The table below lists the densities of states near the Fermi level of 10 crystals of space group Pm, calculated with vdW-DF-cx in SIESTA. The calculations start from structures previously relaxed with PBEsol. Unlike the other columns, the mean atomic mass is derived from the formula rather than from the calculations.

```
crystal      DOS within 0.2 eV of the Fermi level (states/eV per atom)  mean atomic mass (u)
Ta3PdSi4                                                          0.48                 95.20
Ni2CuAg3Sn2                                                       0.45                 92.75
ZrPt3Si3Ge                                                        0.44                104.17
Ta3NiSi4                                                          0.44                 89.24
Ta3IrSi4                                                          0.36                105.93
CuAg3Pd2Sn2                                                       0.35                104.68
CuAg3Au2Sn2                                                       0.27                127.31
ZrHf3C2N2                                                         0.25                 84.84
PdPtSiGe                                                          0.24                100.55
Al2Ga2As3N                                                        0.03                 54.02
```

Values of the density of states near the Fermi level extend from 0.48 states/eV per atom in the case of Ta3PdSi4 to 0.03 states/eV per atom in the case of Al2Ga2As3N. Knowing the mean atomic mass of a crystal in this table gives little indication of its density of states near the Fermi level.